Crystals of three elements: elastic constant C44 and maximum zone-centre phonon frequency without LO shift

Below are elastic constant C44 and maximum zone-centre phonon frequency without LO shift of 14 crystals of three elements. We calculated them with MACE at the MACE-MPA-0 level.

```
crystal   structure  C44 (GPa)  max. phonon at Γ, no LO shift (cm⁻¹)
SnSiO4        P-3m1          4                               1086.65
TiTaO4      P-42_1m         78                                663.43
TiVB2        P4/mmm         97                                661.90
Mg6MnO8       Fm-3m        108                                573.87
ZrSnC2        P-4m2         31                                523.12
Zn3CdO4      P4/mmm         60                                494.87
Ce2CuO4      I4/mmm         34                                491.18
AlCo2W       P4/mmm        149                                319.43
TiTa2Ru3     P4/mmm         57                                259.34
AgAsS2         R-3m         15                                253.41
Fe2CoNi2       I4mm        119                                240.85
TiCo2W       P4/mmm        113                                226.67
Sn4PbSe5     I4/mmm         10                                152.66
Ba2NdIn     Heusler         19                                 69.22
```

The elastic constant C44 does not follow the maximum zone-centre phonon frequency without LO shift in any obvious way. Among the entries, 3 contain cobalt. Their elastic constant C44 averages 127 GPa, while the other crystals average 47 GPa. AlCo2W has the highest elastic constant C44 here (149 GPa). SnSiO4 has the lowest (4 GPa).